# Table of elastic constant C12 and maximum zone-centre phonon frequency without LO shift for crystals of space group I-4m2

All values in the table were calculated with PET-OMat-S using UPET 0.3.1. They cover the elastic constant C12 and maximum zone-centre phonon frequency without LO shift of 7 crystals of space group I-4m2.

| crystal | C12 (GPa) | max. phonon at Γ, no LO shift (cm⁻¹) |
|---|---|---|
| Al2CuAsTe2 | 25.8 | 352.87 |
| SrZnPdGe2 | 25.9 | 194.69 |
| Zn2Cd3TeS4 | 28.1 | 282.46 |
| In2BAsP2 | 45.7 | 568.91 |
| CeFeCoP2 | 80.2 | 388.45 |
| CdCu2O3 | 106.5 | 450.09 |
| GaCu4AsO8 | 108.5 | 687.55 |

A higher maximum zone-centre phonon frequency without LO shift mostly goes with a higher elastic constant C12. Al2CuAsTe2 and SrZnPdGe2 do not follow this: Al2CuAsTe2 has the higher maximum zone-centre phonon frequency without LO shift (352.87 cm⁻¹ against 194.69 cm⁻¹), but its elastic constant C12 is lower (25.8 GPa against 25.9 GPa).